For 9 films with (110) faces, the ionisation energy, band gap and surface energy were calculated with PBEsol, using Quantum ESPRESSO. The results are given in the following table.

| crystal | crystal structure | film | ionisation energy (eV) | band gap (eV) | surface energy (J/m²) |
|---|---|---|---|---|---|
| BP(110) | zinc blende | 19.2 Å | 5.473 | 0.27 | 2.205 |
| InAlN2(110) | I-42d | 5.0 Å | 5.085 | 0.70 | 1.977 |
| BAs(110) | zinc blende | 6.8 Å | 5.259 | 0.38 | 1.669 |
| GaB2As3(110) | Cmc2_1 | 10.7 Å | 4.846 | 0.78 | 0.934 |
| Sc4AlN5(110) | I4/mmm | 4.4 Å | 3.492 | 0.71 | 1.267 |
| BeTe(110) | zinc blende | 11.9 Å | 5.245 | 1.55 | 0.528 |
| Na3Li3I2Cl4(110) | P2/m | 10.4 Å | 5.839 | 3.30 | 0.302 |
| AlSb(110) | zinc blende | 10.9 Å | 4.874 | 0.43 | 0.644 |
| LiInO2(110) | I4_1/amd | 9.2 Å | 5.473 | 1.68 | 1.469 |

A tendency was apparent for the surface energy to be lower in crystals whose band gap was larger. This did not hold for LiInO2(110) and AlSb(110). The band gap of LiInO2(110), 1.68 eV, exceeded that of AlSb(110), 0.43 eV, but the surface energy of LiInO2(110) was higher, at 1.469 J/m² against 0.644 J/m². Among these crystals, BP(110) had the smallest band gap (0.27 eV) and Na3Li3I2Cl4(110) the largest (3.30 eV). Averaged over the 3 crystals that contain boron, the band gap was 0.48 eV, compared with 1.40 eV for the remaining crystals.